**Mean nearest-neighbour distance and formation energy computed for crystals that contain gallium**

Calculated quantities: mean nearest-neighbour distance and formation energy. Set: 8 crystals that contain gallium. Method: PET-OMat-S. Program: UPET.

```
crystal            mean nearest-neighbour distance (Å)  formation energy (eV/atom)
SrAl2Ga2 (C2/m)                                 2.7774                     -0.3282
LiGa (Fd-3m)                                    2.6967                     -0.3256
Al3GaSb4 (R3m)                                  2.6944                     -0.1454
GaSbAsP (Pmm2)                                  2.5136                      0.1126
ScGaIn2N4 (I-4m2)                               2.1993                     -0.3024
GaB3P2N2 (P3m1)                                 1.8078                     -0.2908
Al3GaH12 (R-3m)                                 1.7314                      0.0371
GaC2N (Pmm2)                                    1.6886                      0.6761
```

Crystals with a higher formation energy mostly have a smaller mean nearest-neighbour distance. Compare Al3GaSb4 (formation energy -0.1454 eV/atom, mean nearest-neighbour distance 2.6944 Å) with ScGaIn2N4 (formation energy -0.3024 eV/atom, mean nearest-neighbour distance 2.1993 Å). Here the crystal with the higher formation energy has the larger mean nearest-neighbour distance. Of all entries, GaC2N has the highest formation energy, 0.6761 eV/atom, and SrAl2Ga2 the lowest, -0.3282 eV/atom.